# Mean nearest-neighbour distance, work function and surface energy of films with (010) faces

Below you'll find the mean nearest-neighbour distance, work function and surface energy of 10 films with (010) faces. Everything was calculated in VASP 6.6.1 at the PBEsol level.

```
crystal          crystal structure    film  mean nearest-neighbour distance (Å)  work function (eV)  surface energy (J/m²)
CsRb(010)                   P2_1/m  12.6 Å                                4.971                2.18                    0.1
HfTi2CN2(010)                 Imm2   8.7 Å                                2.077                3.07                    1.6
BaSrCuO3(010)                 Imm2   4.0 Å                                2.089                3.20                    0.8
Ca2CuO3(010)                  Immm   5.7 Å                                2.042                3.77                    1.3
La2Al6AuPt(010)                 Cm   4.3 Å                                2.616                4.04                    1.4
TiNiGe(010)                   Pnma   5.6 Å                                2.393                4.61                    2.5
NiSi(010)                     Pmmn   6.5 Å                                2.298                4.90                    1.9
CoNi3Si2(010)               P2_1/m   5.5 Å                                2.278                5.01                    2.5
FeCo(010)                     Cmmm  10.0 Å                                2.384                5.03                    2.6
CdPdO3(010)                     Cc  21.3 Å                                1.961                6.22                    0.5
```

The range of mean nearest-neighbour distance runs from 1.961 Å for CdPdO3(010) up to 4.971 Å for CsRb(010). Sorting by work function doesn't put mean nearest-neighbour distance in any recognisable order here.